Computed change in volume per atom, distance to the site's neighbours and density of states near the Fermi level of point defects in crystals that contain germanium

Below are the change in volume per atom, distance to the site's neighbours and density of states near the Fermi level of 13 point defects in crystals that contain germanium. These were computed, not measured. We used GFN1-xTB as run in tblite 0.8.0.

<table>
<tr><th>crystal</th><th>crystal structure</th><th>defect</th><th>change in volume (%)</th><th>mean distance to neighbours (Å)</th><th>DOS within 0.4 eV of the Fermi level (states/eV per atom)</th></tr>
<tr><td>Ge15Sn</td><td>Cm</td><td>B-doped, cell of 32 atoms</td><td>-3.2</td><td>2.2271</td><td>0.11</td></tr>
<tr><td>Si4Ge2SnC3</td><td>Cm</td><td>16.7% B</td><td>1.2</td><td>1.9866</td><td>0.22</td></tr>
<tr><td>Si4Ge3C</td><td>P-43m</td><td>12.5% Al</td><td>1.3</td><td>2.1920</td><td>0.30</td></tr>
<tr><td>Ge7Sn</td><td>Pmm2</td><td>As-doped, cell of 32 atoms</td><td>-0.9</td><td>2.5532</td><td>0.15</td></tr>
<tr><td>Ge</td><td>diamond</td><td>6.25% Al</td><td>1.1</td><td>2.4961</td><td>0.20</td></tr>
<tr><td>SiGe4C</td><td>P3m1</td><td>Ga-doped, cell of 24 atoms</td><td>0.7</td><td>2.4660</td><td>0.19</td></tr>
<tr><td>Ge9Sn</td><td>R3m</td><td>Si-doped, cell of 30 atoms</td><td>-0.3</td><td>2.4952</td><td>0.08</td></tr>
<tr><td>Ge6SnC</td><td>P3m1</td><td>In-doped, cell of 32 atoms</td><td>-1.5</td><td>2.4119</td><td>0.13</td></tr>
<tr><td>Si5Ge4C</td><td>I-4m2</td><td>20% Ga</td><td>2.4</td><td>2.5457</td><td>0.21</td></tr>
<tr><td>Si5Ge3SnC3</td><td>P3m1</td><td>P-doped, cell of 36 atoms</td><td>-1.5</td><td>2.2981</td><td>0.12</td></tr>
<tr><td>Ge7C</td><td>P-43m</td><td>N-doped, cell of 32 atoms</td><td>0.9</td><td>2.3611</td><td>0.17</td></tr>
<tr><td>GeC</td><td>rock salt</td><td>N-doped, cell of 32 atoms</td><td>-0.1</td><td>2.2490</td><td>0.37</td></tr>
<tr><td>Si3Ge7C6</td><td>Cm</td><td>16.7% P</td><td>5.9</td><td>2.5275</td><td>0.21</td></tr>
</table>

We saw a tendency in the table. Where the change in volume per atom was larger, the density of states near the Fermi level was mostly higher too. An exception appeared with Si5Ge4C with 20% Ga. Its change in volume per atom of 2.4 % exceeded the -0.1 % of N-doped GeC. Its density of states near the Fermi level of 0.21 states/eV per atom was nonetheless lower than that of N-doped GeC, which was 0.37 states/eV per atom. Likewise, Si-doped Ge9Sn did not follow the pattern when set against In-doped Ge6SnC. Its change in volume per atom was larger: -0.3 % compared with -1.5 %. Its density of states near the Fermi level was nevertheless lower: 0.08 states/eV per atom compared with 0.13 states/eV per atom. The mean density of states near the Fermi level was 0.14 states/eV per atom for the 6 crystals that contain tin. It was 0.24 states/eV per atom for all other crystals.